Using the unnamed code with PBE, I calculated the maximum zone-centre phonon frequency without LO shift, static permittivity and band gap of 6 crystals of space group P6_3mc, and these are the values.

| crystal | max. phonon at Γ, no LO shift (cm⁻¹) | static relative permittivity | band gap (eV) |
|---|---|---|---|
| ZnS | 326 | 9 | 2.030 |
| MgSe | 324 | 7 | 2.544 |
| SiSnC2 | 856 | 12 | 1.131 |
| ScGa2N3 | 692 | 12 | 2.080 |
| MgS | 409 | 7 | 3.374 |
| AlGa2N3 | 785 | 10 | 2.318 |

The static permittivity and the maximum zone-centre phonon frequency without LO shift tend to go together: a higher static permittivity mostly comes with a higher maximum zone-centre phonon frequency without LO shift. One exception is ZnS: its static permittivity is higher than that of MgS (9 against 7), yet its maximum zone-centre phonon frequency without LO shift is lower (326 cm⁻¹ against 409 cm⁻¹).